We computed band gaps with PBEsol in CP2K 2026.2 for 8 crystals that contain scandium, and the table gives the results. The structures used here had already been relaxed with LDA. The mean atomic mass column is not a result of the calculations but follows from the formula.

```json
[
  {"crystal": "Sc2TiGeO6 (R3)", "mean atomic mass (u)": 31, "band gap (eV)": 1.7},
  {"crystal": "ScZnInO4 (R3m)", "mean atomic mass (u)": 41, "band gap (eV)": 1.8},
  {"crystal": "LaScNb2O8 (C2)", "mean atomic mass (u)": 41, "band gap (eV)": 3.2},
  {"crystal": "Y6ScGaN8 (C2/m)", "mean atomic mass (u)": 48, "band gap (eV)": 0.2},
  {"crystal": "LaScTaNbO8 (C2)", "mean atomic mass (u)": 49, "band gap (eV)": 3.4},
  {"crystal": "LaScTa2O8 (C2)", "mean atomic mass (u)": 56, "band gap (eV)": 3.7},
  {"crystal": "ScVPb2O6 (Amm2)", "mean atomic mass (u)": 61, "band gap (eV)": 1.7},
  {"crystal": "Ba2ScSbS6 (Fm-3m)", "mean atomic mass (u)": 63, "band gap (eV)": 0.0}
]
```

Knowing the mean atomic mass of a crystal here tells you little about its band gap. Of all entries, LaScTa2O8 has the largest band gap, at 3.7 eV, and Ba2ScSbS6 the smallest, at 0.0 eV. Averaged over the 3 crystals that contain lanthanum, the band gap is 3.4 eV, compared with 1.1 eV for the rest.